### Crystals of space group Cmmm: formation energy and maximum zone-centre phonon frequency without LO shift

The 15 crystals of space group Cmmm in the table below were treated with WC in SIESTA, and their calculated formation energy and maximum zone-centre phonon frequency without LO shift are listed.

| crystal | formation energy (eV/atom) | max. phonon at Γ, no LO shift (cm⁻¹) |
|---|---|---|
| YTaO4 | -3.36 | 806 |
| LuTaO4 | -3.35 | 812 |
| HfSnO4 | -2.61 | 757 |
| HfGeO4 | -2.56 | 794 |
| Na2YTe2F | -1.71 | 327 |
| SrCd2S3 | -0.93 | 301 |
| CaCd2S3 | -0.85 | 318 |
| TiSi | -0.60 | 364 |
| Cd2PbS3 | -0.34 | 303 |
| Hg4TeSe3 | -0.20 | 158 |
| NbMo3 | -0.06 | 263 |
| In3Pb | 0.00 | 107 |
| Ta3Nb | 0.00 | 165 |
| GaIn3 | 0.02 | 126 |
| W2MoSe9 | 0.21 | 267 |

Broadly speaking, the formation energy and the maximum zone-centre phonon frequency without LO shift move in opposite directions: where the former is higher, the latter is usually lower. This tendency is not without exceptions. W2MoSe9 has a higher formation energy than Hg4TeSe3 (0.21 eV/atom against -0.20 eV/atom), yet its maximum zone-centre phonon frequency without LO shift is higher (267 cm⁻¹ against 158 cm⁻¹). A further exception is TiSi: its formation energy of -0.60 eV/atom is higher than that of SrCd2S3 (-0.93 eV/atom), yet its maximum zone-centre phonon frequency without LO shift, 364 cm⁻¹, is higher than the 301 cm⁻¹ found for SrCd2S3. At 0.21 eV/atom, the formation energy of W2MoSe9 is the highest in the set. The lowest value, -3.36 eV/atom, belongs to YTaO4. Crystals that contain oxygen, of which there are 4, show a mean formation energy of -2.97 eV/atom, against -0.41 eV/atom for the rest of the table.